Point defects in crystals that contain platinum: change in volume per atom and distance to the site's neighbours

Below are change in volume per atom and distance to the site's neighbours for 19 point defects in crystals that contain platinum. Every value is a calculated result. The calculations used EAM and were run in LAMMPS.

| crystal | crystal structure | defect | change in volume (%) | mean distance to neighbours (Å) |
|---|---|---|---|---|
| Pd2Pt | P-3m1 | 25% Pb | 7.7 | 2.862 |
| Ag3Pt | Cu3Au type | Pd-doped, cell of 32 atoms | 0.3 | 2.831 |
| AuPt3 | Cmmm | 8.33% Ag | 0.1 | 2.820 |
| Au3Pt5 | I4/mmm | Ag-doped, cell of 32 atoms | -0.3 | 2.812 |
| AuPt7 | Fm-3m | Ni-doped, cell of 32 atoms | -0.9 | 2.740 |
| Pt | fcc | Cu-doped, cell of 27 atoms | -1.1 | 2.737 |
| TiPt8 | I4/mmm | 4.17% Ni | -1.2 | 2.737 |
| PdPt | P4/mmm | 12.5% Fe, −0.75% biaxial strain in the (001) plane | -1.4 | 2.721 |
| PdPt2 | I4/mmm | Ni-doped, cell of 27 atoms | -1.1 | 2.720 |
| CoNiPdPt | Pmmm | 25% Al | 2.3 | 2.683 |
| Ni4PdPt2 | R3m | 6.25% Al | 1.3 | 2.647 |
| Fe2CoPt | P-6m2 | 25% Al | 0.2 | 2.607 |
| AlPt | P2_13 | Co-doped, cell of 64 atoms | -0.4 | 2.600 |
| Al2Ni3Pt3 | Pmmm | 12.5% Fe, +2.4% biaxial strain in the (001) plane | -1.3 | 2.591 |
| CoNiPt | P3m1 | 11.1% Cu | 0.2 | 2.583 |
| Ni5Pt2 | R-3m | 5% Fe | 0.1 | 2.562 |
| Fe5Ni4Pt | P2/m | 12.5% Cu | 0.4 | 2.547 |
| NiCu8Pt3 | Pmmm | 12.5% Co | 0.1 | 2.538 |
| Cu3Pt | Cu3Au type | Ni-doped, cell of 32 atoms | -0.5 | 2.526 |

No clear tendency links the change in volume per atom to the distance to the site's neighbours in these data.